Crystals that contain oxygen: volume per atom, density and minimum direct gap

The table lists the volume per atom, density and minimum direct gap of 17 crystals that contain oxygen, calculated with rVV10 in the unnamed code. The formula alone fixes the mean atomic mass, so this column does not depend on the calculations.

```
crystal	structure	volume per atom (Å³)	density (g/cm³)	mean atomic mass (u)	minimum direct gap (eV)
H16C11O2	P-1	7.928	1.302	6.22	2.69
H5C5N3O	P-1	9.341	1.563	8.79	2.29
H6C14SN2OF2	P-1	10.933	1.684	11.09	0.28
CO2	Cmce	13.987	1.742	14.67	6.77
H3C4S2NO	P-1	12.165	1.802	13.20	1.10
MgH2O2	P-3m1	8.185	2.366	11.66	4.17
CaCl2O4	Ccce	14.563	2.850	25.00	2.31
LiCoH4O4	P-1	7.179	3.097	13.39	1.18
V2MoO8	Cm	13.500	3.643	29.62	1.30
MgGeSn2O4	Pm	17.535	4.715	49.79	1.96
SrCaZrSnO6	F-43m	14.053	5.124	43.36	3.62
CaCdO2	P4/mmm	13.827	5.539	46.12	1.03
GeSn3O4	Cm	17.863	5.726	61.59	1.68
Sr2ZrHfO6	Amm2	14.532	6.181	54.09	3.86
LaNbPb2O6	Pmm2	17.761	6.939	74.22	1.90
PbTiO3	P4mm	13.624	7.388	60.61	2.79
GePb3O4	Cm	18.444	8.533	94.78	1.55
```

The minimum direct gap ranges from 0.28 eV for H6C14SN2OF2 to 6.77 eV for CO2. The data give no clear link between the volume per atom and the minimum direct gap. Although the minimum direct gap of H5C5N3O (2.29 eV) almost equals that of CaCl2O4 (2.31 eV), their volumes per atom differ clearly: 9.341 Å³ against 14.563 Å³. The mean minimum direct gap is 1.22 eV among the 3 crystals that contain nitrogen, compared with 2.63 eV among the others.

Some of these crystals exist only on paper, and calculations like these cannot show whether all of them can be made.